Crystals that contain zirconium: calculated minimum direct gap and mean nearest-neighbour distance

For 7 crystals that contain zirconium I calculated the minimum direct gap and mean nearest-neighbour distance with rVV10+U, using the unnamed plane-wave code. The results are in the table.

```
crystal            minimum direct gap (eV)  mean nearest-neighbour distance (Å)
BaSrZrPbO6 (Pmmm)                     1.69                                2.281
BaSrZrHfO6 (Pmmm)                     3.49                                2.269
BaSrZrSnO6 (Pmmm)                     3.30                                2.256
KLaZr2O6 (Amm2)                       3.44                                2.214
BaSrZrTiO6 (Pmmm)                     2.59                                2.189
ZrHf3O8 (I-42m)                       4.44                                2.082
ZrTiPb2O6 (Pmm2)                      2.70                                2.066
```

Across these crystals, knowing the mean nearest-neighbour distance told little about the minimum direct gap.